For 8 crystals of space group R-3 that contain oxygen we compute the minimum direct gap and lattice parameter c with PW91, using VASP, and collect the results in the table below. The formula of each crystal fixes its mean atomic mass, so this column is not a computed result.

| crystal | minimum direct gap (eV) | mean atomic mass (u) | c (Å) |
|---|---|---|---|
| BaSnB2O6 | 3.90 | 37.4 | 17.8804 |
| SnPbB2O6 | 3.69 | 44.4 | 17.1150 |
| SrSnB2O6 | 4.11 | 32.4 | 17.0818 |
| CaSnB2O6 | 4.05 | 27.6 | 16.2941 |
| MgSnB2O6 | 3.70 | 26.1 | 15.1234 |
| MgSnO3 | 2.79 | 38.2 | 14.2614 |
| MgTiO3 | 3.50 | 24.0 | 14.0108 |
| MgSiO3 | 6.00 | 20.1 | 13.6867 |

For the lattice parameter c, BaSnB2O6 marks the upper end of the table at 17.8804 Å, and MgSiO3 marks the lower end at 13.6867 Å. As a rule, though not without exception, the crystals with the higher mean atomic mass also show the larger lattice parameter c. MgSnO3 and SrSnB2O6 depart from the trend. With a mean atomic mass of 38.2 u, MgSnO3 exceeds SrSnB2O6 (32.4 u), yet the lattice parameter c of MgSnO3, 14.2614 Å, is smaller than that of SrSnB2O6, 17.0818 Å. In the series MgSnB2O6 15.1234 Å, CaSnB2O6 16.2941 Å, SrSnB2O6 17.0818 Å, BaSnB2O6 17.8804 Å, one element descends its group and the lattice parameter c climbs with every substitution.